**Refractive index, band gap and mean nearest-neighbour distance of crystals that contain nitrogen**

In this example, 16 crystals that contain nitrogen are compared. Their refractive index, band gap and mean nearest-neighbour distance were calculated with LDA, using the unnamed code.

```
crystal      structure  long-wavelength refractive index  band gap (eV)  mean nearest-neighbour distance (Å)
AlN           wurtzite                             2.124          4.417                               1.8763
AlN          rock salt                             2.258          4.688                               2.0056
TiSi5N8            I-4                             2.350          2.727                               1.7412
CdCN2             R-3m                             2.170          2.211                               1.5006
ScAl2InN4         Pmmm                             2.683          1.880                               2.1352
BN            wurtzite                             2.140          4.929                               1.5483
Sc3Ga2N5          R-3m                             3.068          0.820                               2.1544
ScAlN2            R-3m                             2.838          0.602                               2.0919
Zr2SN2        P6_3/mmc                             3.133          0.523                               2.2411
Sc3GaInN5          R3m                             3.060          1.010                               2.1949
Al2GaInN4          I-4                             2.347          2.259                               1.9178
AlN        zinc blende                             2.139          3.252                               1.8803
HfSi5N8            I-4                             2.296          3.394                               1.7459
AlN          NiAs type                             2.286          4.936                               2.0207
Hf5GeN8            I-4                             2.953          1.628                               1.9626
Sc3In2N5          R-3m                             3.046          1.102                               2.2326
```

- Of all crystals in the table, Zr2SN2 has the highest refractive index, 3.133, while AlN (wurtzite) has the lowest refractive index, 2.124.
- When the crystals are compared in pairs, the one with the higher refractive index usually has the smaller band gap.
- An exception to this tendency is formed by AlN (NiAs type) and AlN (zinc blende). The refractive index of AlN (NiAs type) is higher (2.286 against 2.139), yet its band gap (4.936 eV) is larger than that of AlN (zinc blende) (3.252 eV).
- CdCN2 and BN have nearly the same refractive index, 2.170 and 2.140, but clearly different values of band gap: 2.211 eV for CdCN2 and 4.929 eV for BN.
- The table can be split into the 5 crystals that contain scandium and the rest. The mean refractive index is 2.939 for the first group and 2.381 for the second.

With LDA, band gaps usually come out smaller than those found by measurement. Some of the crystals considered here exist only on paper, and calculations of this kind cannot show whether all of them can be made.